**Table of minimum optical phonon frequency, formation energy, maximum zone-centre phonon frequency without LO shift and volume per atom for crystals that contain gadolinium**

For each of 13 crystals that contain gadolinium the table gives minimum optical phonon frequency, formation energy, maximum zone-centre phonon frequency without LO shift and volume per atom from MACE-MPA-0 calculations run in MACE.

| crystal | structure | min. optical phonon at Γ (cm⁻¹) | formation energy (eV/atom) | max. phonon at Γ, no LO shift (cm⁻¹) | volume per atom (Å³) |
|---|---|---|---|---|---|
| GdGaO3 | cubic perovskite | -115.87 | -2.6091 | 682.7 | 11.469 |
| GdGa3O6 | Cm | 53.21 | -2.3448 | 677.9 | 12.576 |
| LaGdCuO4 | I4mm | 105.67 | -2.7868 | 483.0 | 13.792 |
| GdScO3 | Pmm2 | -110.22 | -3.3714 | 565.8 | 14.652 |
| GdYN2 | P4/mmm | 129.17 | -1.6906 | 418.6 | 15.199 |
| LiGdSO | P4/nmm | 40.83 | -2.4721 | 544.9 | 16.391 |
| Gd2AsO2 | I4/mmm | 13.62 | -2.7221 | 523.6 | 18.939 |
| GdGaGe | P-6m2 | -71.36 | -0.6417 | 258.6 | 21.201 |
| Gd3InN | Pm-3m | 85.72 | -0.9876 | 277.3 | 23.161 |
| GdMn2Sb2 | P-3m1 | 67.07 | -0.2531 | 170.7 | 24.464 |
| Gd2YO2 | I4/mmm | 60.74 | -2.2404 | 473.0 | 25.667 |
| GdScIn | P6_3/mmc | 47.71 | -0.3480 | 174.0 | 26.457 |
| Gd2Se2S | P-6m2 | -47.16 | -1.7578 | 344.5 | 30.819 |

A higher maximum zone-centre phonon frequency without LO shift generally goes with a smaller volume per atom here, though not in every case. The tendency fails for Gd2YO2 compared with GdGaGe. Its maximum zone-centre phonon frequency without LO shift is higher (473.0 cm⁻¹ against 258.6 cm⁻¹), but its volume per atom is larger (25.667 Å³ against 21.201 Å³).

A negative frequency in this table stands for an imaginary frequency, so the structure is not stable in this form.